Bulk modulus, band gap, formation energy and elastic constant C13 of crystals that contain strontium

The table lists the bulk modulus, band gap, formation energy and elastic constant C13 of 12 crystals that contain strontium. All values were calculated with PBEsol in SIESTA 5.4.2.

```
crystal    structure  bulk modulus (GPa)  band gap (eV)  formation energy (eV/atom)  C13 (GPa)
SrTiO3        P4/mbm                 187            1.8                      -3.430      103.3
SrZrO3        P4/mbm                 154            3.2                      -3.512       97.5
Sr2LaTaO6        R-3                 129            3.6                      -3.291       73.1
Ba2SrO3        P-3m1                  83            2.3                      -2.838       55.0
BaSrF4          R-3m                  70            6.7                      -4.123       50.2
SrAg2S2        P-3m1                  67            0.9                      -0.996       46.8
SrAg2Se2       P-3m1                  57            0.6                      -0.923       40.4
SrLiN       P4_2/mmc                  59            0.3                      -0.786       33.4
SrLi2GeS4      I-42m                  46            1.9                      -1.415       29.9
SrCaNCl          R3m                  58            2.1                      -1.795       29.0
SrPb2      CdI2 type                  35            0.0                      -0.438       25.9
Sr3Te2Se       P-6m2                  41            2.1                      -1.871       25.3
```

In most cases, a higher elastic constant C13 goes with a higher bulk modulus. A counterexample is found in SrAg2Se2 and SrLiN. With 40.4 GPa against 33.4 GPa, SrAg2Se2 has the higher elastic constant C13. With 57 GPa against 59 GPa, its bulk modulus is still lower than that of SrLiN. The 4 crystals that contain oxygen have a mean bulk modulus of 138 GPa. The remaining crystals average 54 GPa.